For 14 crystals of space group C2/c, we worked out the formation energy and density of states near the Fermi level. The method was PBEsol, and the program was VASP 6.6.1. The table shows the values. We did not calculate the mean atomic mass. It comes directly from the formula of each crystal.

```
crystal	mean atomic mass (u)	formation energy (eV/atom)	DOS within 0.2 eV of the Fermi level (states/eV per atom)
RbFeS2	51.4	-0.792	0.712
MgZn2	51.7	-0.031	0.256
BaN2	55.1	-0.707	0.473
Fe4Co	56.5	0.017	1.331
NaNiSe2	59.9	-0.474	0.667
TaP4	61.0	-0.377	0.366
KMnSe2	63.0	-0.732	0.551
KCoSe2	64.0	-0.571	0.871
GeSn3	107.2	0.048	0.502
In2AuSb2	134.0	-0.088	0.382
Rb3Bi2	134.9	-0.322	0.935
AuSn2Sb2	135.6	-0.060	0.407
AuSb4	136.8	0.048	0.449
CoIr2	147.8	0.012	1.215
```

The highest density of states near the Fermi level belongs to Fe4Co, with 1.331 states/eV per atom. The lowest density of states near the Fermi level belongs to MgZn2, with 0.256 states/eV per atom. In this table, the mean atomic mass and the density of states near the Fermi level do not seem to be related. RbFeS2 and MgZn2 have almost the same mean atomic mass, 51.4 u and 51.7 u. But their density of states near the Fermi level is clearly different: 0.712 states/eV per atom for RbFeS2 and 0.256 states/eV per atom for MgZn2.